The table lists the calculated mean nearest-neighbour distance and surface energy of 11 films with (0001) faces, obtained with PET-OMAD-S in UPET.

```
crystal       crystal structure    film  mean nearest-neighbour distance (Å)  surface energy (J/m²)
Ga2Se3(0001)               R-3c   8.8 Å                                2.548                 -0.045
K(0001)                     hcp   7.8 Å                                4.628                  0.063
Pb(0001)                    hcp   5.8 Å                                3.291                  0.243
Nb3Te4(0001)             P6_3/m   7.3 Å                                2.709                  0.882
Ag(0001)                   R-3m  14.0 Å                                2.856                  0.965
Al(0001)               P6_3/mmc  16.5 Å                                2.833                  0.971
Pd(0001)                    hcp   4.6 Å                                2.719                  1.489
Cu(0001)                    hcp   4.2 Å                                2.504                  1.627
GeO2(0001)               P3_121   5.6 Å                                1.701                  1.709
Al2O3(0001)                R-3c  13.0 Å                                1.818                  1.778
Si3N4(0001)              P6_3/m   5.8 Å                                1.663                  2.745
```

Surface energy and mean nearest-neighbour distance tend to move in opposite directions, a higher surface energy mostly going with a smaller mean nearest-neighbour distance. Although the surface energy of Ag(0001) is higher than that of Ga2Se3(0001) (0.965 J/m² against -0.045 J/m²), its mean nearest-neighbour distance is larger (2.856 Å against 2.548 Å). Of the crystals listed, K(0001) has the largest mean nearest-neighbour distance (4.628 Å) and Si3N4(0001) the smallest mean nearest-neighbour distance (1.663 Å).